Films that contain strontium: band gap, ionisation energy and surface energy

For 7 films that contain strontium, the table gives the band gap, ionisation energy and surface energy as obtained from PBEsol calculations carried out with the unnamed plane-wave code.

```
crystal          crystal structure    film  band gap (eV)  ionisation energy (eV)  surface energy (J/m²)
SrTiO3(100)                 I4/mcm  11.0 Å          2.550                    6.31                    1.1
Sr2ZrHfO6(100)                I4/m  11.5 Å          3.902                    6.02                    1.2
SrSnS3(010)                   Pnma   7.7 Å          1.068                    5.49                    0.6
SrCaO4(100)                   I422   4.9 Å          2.357                    4.06                    1.0
SrMg2As2(10-11)              P-3m1  16.9 Å          1.342                    3.85                    0.6
SrCa4O5(010)                  C2/m   5.1 Å          1.518                    3.25                    1.6
Sr2Ca2Bi2O(100)               Imm2   4.8 Å          0.607                    2.64                    0.6
```

If the crystals are compared in pairs, the one with the higher ionisation energy mostly has the larger band gap too. SrSnS3(010) and SrCa4O5(010) go against this trend. SrSnS3(010) has the higher ionisation energy of the two (5.49 eV against 3.25 eV), yet its band gap, 1.068 eV, is smaller than that of SrCa4O5(010), 1.518 eV. The highest ionisation energy in the table belongs to SrTiO3(100) (6.31 eV), the lowest to Sr2Ca2Bi2O(100) (2.64 eV). If we separate the 3 crystals that contain calcium from the others, their mean ionisation energy is 3.32 eV against 5.42 eV.